We report the Fermi velocity and density of states near the Fermi level of 13 crystals of space group F-43m, calculated at the PBE level with GPAW. Before the present calculations, each structure was relaxed with PBEsol. The formula alone determines the mean atomic mass listed in the table.

```
crystal   mean Fermi velocity (×10⁵ m/s)  mean atomic mass (u)  DOS within 0.2 eV of the Fermi level (states/eV per atom)
AlNiRu2                             1.62                    72                                                      1.198
TiAlAgPd                            2.40                    72                                                      0.545
TiAgPdSi                            2.58                    73                                                      0.640
TiGaAgPd                            3.05                    83                                                      0.573
TiInAgPd                            3.12                    94                                                      0.602
BeFeCoSi                            3.97                    38                                                      0.522
NiAg2Sn                             8.07                    98                                                      0.414
AgAu2Pt                             9.20                   174                                                      0.320
GaAgAu2                             9.23                   143                                                      0.354
Li2AlAg                            10.06                    37                                                      0.319
Ag2AuSn                            10.33                   133                                                      0.236
LiAlCuAu                           11.83                    74                                                      0.259
InAgAu2                            13.39                   154                                                      0.266
```

We find the lowest density of states near the Fermi level for Ag2AuSn, 0.236 states/eV per atom, and the highest for AlNiRu2, 1.198 states/eV per atom. Where the Fermi velocity is higher, the density of states near the Fermi level is usually lower. An exception is TiInAgPd, whose Fermi velocity of 3.12 ×10⁵ m/s exceeds that of TiAlAgPd (2.40 ×10⁵ m/s), yet whose density of states near the Fermi level (0.602 states/eV per atom) is higher than that of TiAlAgPd (0.545 states/eV per atom). A further exception is InAgAu2: its Fermi velocity of 13.39 ×10⁵ m/s is higher than the 10.33 ×10⁵ m/s of Ag2AuSn, yet its density of states near the Fermi level of 0.266 states/eV per atom is higher than that of Ag2AuSn (0.236 states/eV per atom). Density of states near the Fermi level increases monotonically along TiAlAgPd 0.545 states/eV per atom, TiGaAgPd 0.573 states/eV per atom, TiInAgPd 0.602 states/eV per atom, where a single element moves down its group. Crystals that contain gold (5 in total) have a mean density of states near the Fermi level of 0.287 states/eV per atom, against 0.602 states/eV per atom for the others.